**Values of minimum optical phonon frequency and Debye temperature for crystals that contain zirconium**

The following table covers 7 crystals that contain zirconium. It shows their calculated minimum optical phonon frequency and Debye temperature, obtained with CHGNet 0.3.0 in the chgnet package. Keep in mind that the mean atomic mass is fixed by the formula. It is not an outcome of the calculations.

| crystal | structure | mean atomic mass (u) | min. optical phonon at Γ (cm⁻¹) | elastic Debye temperature (K) |
|---|---|---|---|---|
| ZrWO4 | P2/c | 56.51 | 73 | 269 |
| KZr2BiO6 | P4/mmm | 52.65 | -200 | 415 |
| BaZrFe2O6 | R3 | 43.62 | 101 | 353 |
| ZrHfGe2O8 | C222 | 45.25 | 70 | 381 |
| ZrWSi2O8 | Pm | 38.27 | 89 | 539 |
| ZrGeO4 | Pmn2_1 | 37.98 | 98 | 554 |
| ZrGeO4 | P2/c | 37.98 | 111 | 465 |

The Debye temperature is highest for ZrGeO4 (Pmn2_1) (554 K) and lowest for ZrWO4 (269 K). On the whole, a higher mean atomic mass goes with a lower Debye temperature in this table. A few crystals may not follow this. The tendency does not hold everywhere. Take KZr2BiO6 and BaZrFe2O6. The mean atomic mass of KZr2BiO6 is 52.65 u and that of BaZrFe2O6 is 43.62 u, so KZr2BiO6 has the higher mean atomic mass. Even so, the Debye temperature of KZr2BiO6 is higher than that of BaZrFe2O6, 415 K compared with 353 K. In this table, a negative phonon frequency stands for an imaginary one. An imaginary frequency means the structure is not stable in this form. We should keep one limit in mind. These calculations cannot tell us whether every crystal here can actually be made, and some exist only on paper.